# The surface energy, mean nearest-neighbour distance and band gap of films that contain arsenic

What follows is a table of 11 films that contain arsenic with their surface energy, mean nearest-neighbour distance and band gap, each value calculated with PBEsol in VASP.

```
crystal           crystal structure    film  surface energy (J/m²)  mean nearest-neighbour distance (Å)  band gap (eV)
AlInAs2(11-20)                 P3m1   4.1 Å                    0.5                                 2.46           1.86
SrZn2SbAs(11-20)               P3m1   4.3 Å                    0.5                                 2.62           1.41
Ga5SbAs4(11-20)                 R3m   4.1 Å                    0.5                                 2.42           1.36
AlGa2SbAs2(100)               I-4m2   8.2 Å                    0.7                                 2.48           0.66
GaInAs2(100)                 Pmn2_1  16.5 Å                    0.5                                 2.49           0.66
Ga3As2N(100)                   Imm2   5.6 Å                    0.7                                 2.10           0.60
MgSiAs2(110)                  I-42d   6.3 Å                    0.7                                 2.39           0.38
In4SbAsP2(010)                   Cm   6.4 Å                    0.6                                 2.58           0.36
AlIn2As3(100)                 I-4m2   6.3 Å                    0.7                                 2.55           0.24
BaPd2As2(100)                I4/mmm   6.7 Å                    0.8                                 2.64           0.00
MoAs2(100)                   I4/mmm   5.0 Å                    1.1                                 2.45           0.00
```

The surface energy tends to move opposite to the band gap, in the sense that crystals whose band gap is larger mostly have a lower surface energy. Not every pair fits, though. AlGa2SbAs2(100) has a band gap of 0.66 eV and In4SbAsP2(010) one of 0.36 eV, so AlGa2SbAs2(100) is the one with the larger band gap, and still its surface energy of 0.7 J/m² is higher than the 0.6 J/m² of In4SbAsP2(010).